For 8 films with (001) faces, the work function and density of states near the Fermi level were calculated with PBE using CP2K, and the results are collected in the following table. The atomic positions and cell shapes were optimized in advance with another method, PBEsol.

```
crystal         crystal structure    film  work function (eV)  DOS within 0.2 eV of the Fermi level (states/eV per atom)
WO2(001)                   rutile   4.0 Å                 3.1                                                      0.278
Ti2NbN3(001)                 Immm  18.2 Å                 3.4                                                      0.426
PtRu2(001)                   Immm  16.3 Å                 4.4                                                      1.263
CoB(001)                     Pnma   5.8 Å                 5.0                                                      0.851
Zr2TaC3(001)               I4/mmm  13.8 Å                 3.4                                                      0.185
CoNiSi2(001)                 P2_1  13.3 Å                 4.8                                                      0.483
In2Ni3Bi2(001)               C2/m  10.2 Å                 3.8                                                      0.504
TiSiGe(001)                  P2/c   9.0 Å                 4.6                                                      0.562
```

- The values of density of states near the Fermi level span the interval between Zr2TaC3(001), at 0.185 states/eV per atom, and PtRu2(001), at 1.263 states/eV per atom.
- A larger work function usually goes together with a higher density of states near the Fermi level in this table.
- A case that does not fit is that of CoNiSi2(001) and PtRu2(001). The work function is 4.8 eV for CoNiSi2(001) and 4.4 eV for PtRu2(001), and the density of states near the Fermi level is 0.483 states/eV per atom and 1.263 states/eV per atom, so the crystal with the larger work function here has the lower density of states near the Fermi level.